Below are elastic constant C33, elastic constant C12 and minimum optical phonon frequency of 17 crystals that contain silver. We calculated them with MACE at the MACE-MPA-0+D3(BJ) level.

| crystal | C33 (GPa) | C12 (GPa) | min. optical phonon at Γ (cm⁻¹) |
|---|---|---|---|
| ScAgPt3O8 (R3m) | 173 | 143.5 | 87 |
| TaAgN2 (R-3m) | 315 | 122.8 | -74 |
| TaNbAg2O6 (R-3) | 258 | 121.0 | -94 |
| TaAg3Sb2O9 (P-3m1) | 256 | 109.3 | -133 |
| La2Ag2Ge3O10 (I4/mmm) | 170 | 101.4 | 32 |
| Cu3AgO2 (R-3m) | 115 | 77.8 | 46 |
| Al2CuAgSe4 (I-4) | 77 | 57.0 | 33 |
| CuAgCl2 (P4/mmm) | 68 | 47.3 | -42 |
| Na3AgO2 (R-3m) | 31 | 40.1 | -106 |
| Ag2HgSiTe4 (I-42m) | 48 | 38.4 | 24 |
| AlCd2AgTe4 (I-42m) | 48 | 36.3 | 24 |
| AgIO4 (I-42m) | 8 | 36.1 | 60 |
| AgBiPI (R3m) | 52 | 32.3 | 40 |
| AgBiAsI (R3m) | 48 | 29.7 | 43 |
| InAgSe2 (P-4m2) | 61 | 29.7 | 23 |
| Na2TlAgO2 (I4mm) | 40 | 14.9 | 28 |
| Cs3AgO (P6_3/mmc) | 33 | 6.7 | 23 |

Sorting by minimum optical phonon frequency does not bring any clear order into the elastic constant C33. 3 crystals in the table contain tantalum. Their mean minimum optical phonon frequency is -100 cm⁻¹, compared with 22 cm⁻¹ for the remaining ones. The minimum optical phonon frequency ranges from -133 cm⁻¹ for TaAg3Sb2O9 to 87 cm⁻¹ for ScAgPt3O8. A negative frequency in the table below is an imaginary one. Its presence tells us the structure cannot stay in this form.